Crystals that contain calcium: minimum optical phonon frequency, elastic constant C44 and elastic constant C33

Listed here are 11 crystals that contain calcium together with their minimum optical phonon frequency, elastic constant C44 and elastic constant C33. The values were computed with PBE in GPAW.

```
crystal    structure  min. optical phonon at Γ (cm⁻¹)  C44 (GPa)  C33 (GPa)
Sr2CaO3        P-3m1                            93.96      60.09        171
CaV2As2        P-3m1                            94.89      45.29        146
Ca2PbF6        P-3m1                            66.56      38.11        107
CaPbF4          R-3m                            80.27      33.04        108
Ca3Te2Se       P-6m2                            54.82      20.92         87
NaCaLaBr6       P312                            34.01      12.17         27
NaCaLaI6        P312                            29.18       9.29         23
K2Ca2BiAs       P4mm                            41.80       6.21         31
K2Ca2AsP        P4mm                            45.95       5.85         38
BaCa2AsP        P4mm                            33.89       3.85         39
CaReH9      P6_3/mmc                          -173.74       3.71         98
```

A higher minimum optical phonon frequency mostly goes together with a higher elastic constant C44 in this table. Against the tendency, K2Ca2AsP shows a higher minimum optical phonon frequency than NaCaLaBr6 (45.95 cm⁻¹ against 34.01 cm⁻¹) together with a lower elastic constant C44 (5.85 GPa against 12.17 GPa). The minimum optical phonon frequency ranges from -173.74 cm⁻¹ for CaReH9 to 94.89 cm⁻¹ for CaV2As2. A remark on the table that follows: imaginary phonon frequencies are recorded as negative numbers. Their presence means that the structure is unstable in the form considered.